Here 8 crystals of space group P3m1 that contain nitrogen are listed with band gaps. These values were calculated in Quantum ESPRESSO 7.5 with revPBE. The structures used here come from an earlier relaxation with PBEsol. The column of mean atomic mass needs no calculation. The formula fixes it.

```
crystal    band gap (eV)  mean atomic mass (u)
Al2B2PN3           0.919                  18.6
AlGaB2N4           2.968                  21.8
Al5GaN6            3.530                  24.1
Al2B2SbN3          0.000                  29.9
GaInN2             0.404                  53.1
Ta2V2CrN5          0.000                  58.6
GaIn5N6            0.000                  60.7
TiWN               0.000                  81.9
```

The mean band gap is 1.854 eV for crystals that contain aluminium. There are 4 of them. The remaining crystals average 0.101 eV. The table shows a tendency. As the mean atomic mass grows, the band gap mostly falls. Compare Al5GaN6 with Al2B2PN3. The mean atomic mass of Al5GaN6 is higher: 24.1 u against 18.6 u. The band gap of Al5GaN6 is larger: 3.530 eV against 0.919 eV.